# Minimum direct gap, transverse speed of sound, bulk modulus and longitudinal speed of sound of crystals that contain cadmium

What this table holds is the minimum direct gap, transverse speed of sound, bulk modulus and longitudinal speed of sound of 16 crystals that contain cadmium. None of it is measured: every value comes from PBE calculations run in VASP.

| crystal | minimum direct gap (eV) | transverse speed of sound (km/s) | bulk modulus (GPa) | longitudinal speed of sound (km/s) |
|---|---|---|---|---|
| CaCdF4 (Pmmn) | 4.165 | 2.7 | 86.22 | 5.338 |
| Al6Cd4SO12 (I-43m) | 2.752 | 3.0 | 97.52 | 6.062 |
| Sc2CdO4 (spinel) | 2.742 | 3.5 | 139.93 | 6.763 |
| Sc2CdS4 (I-4) | 2.627 | 1.8 | 23.33 | 3.537 |
| CsCdCl3 (cubic perovskite) | 2.116 | 1.9 | 30.13 | 3.560 |
| CaZn6CdS8 (P-42m) | 1.869 | 2.4 | 61.81 | 4.904 |
| MgCdO2 (P4/mmm) | 1.834 | 3.3 | 136.53 | 6.194 |
| Ga2CdSe4 (I-4) | 1.329 | 1.9 | 31.74 | 3.367 |
| MgZn2CdSe4 (P-42m) | 1.230 | 2.1 | 50.76 | 4.072 |
| ZnCd2S3 (I-4m2) | 1.228 | 2.2 | 58.32 | 4.400 |
| Lu2CdS4 (spinel) | 1.221 | 2.1 | 66.28 | 4.167 |
| ZnCdSn2O6 (Cm) | 1.048 | 2.9 | 100.31 | 5.250 |
| Al2CdTe4 (spinel) | 0.736 | 1.9 | 46.58 | 3.652 |
| Cd3TeS2 (I-4m2) | 0.498 | 1.7 | 46.68 | 3.652 |
| Cd3Te2Se (Imm2) | 0.442 | 1.6 | 38.25 | 3.219 |
| ZnCd3Te3Se (R3m) | 0.356 | 1.7 | 39.41 | 3.310 |

If you run down the column, Sc2CdO4 has the highest longitudinal speed of sound at 6.763 km/s, and Cd3Te2Se has the lowest at 3.219 km/s. There is a tendency here: where the longitudinal speed of sound is higher, the transverse speed of sound is usually higher too. An exception is Cd3TeS2: its longitudinal speed of sound is higher than that of Ga2CdSe4 (3.652 km/s against 3.367 km/s), yet its transverse speed of sound is lower (1.7 km/s against 1.9 km/s). The mean longitudinal speed of sound is 6.067 km/s for the 4 crystals that contain oxygen and 3.932 km/s for all the rest.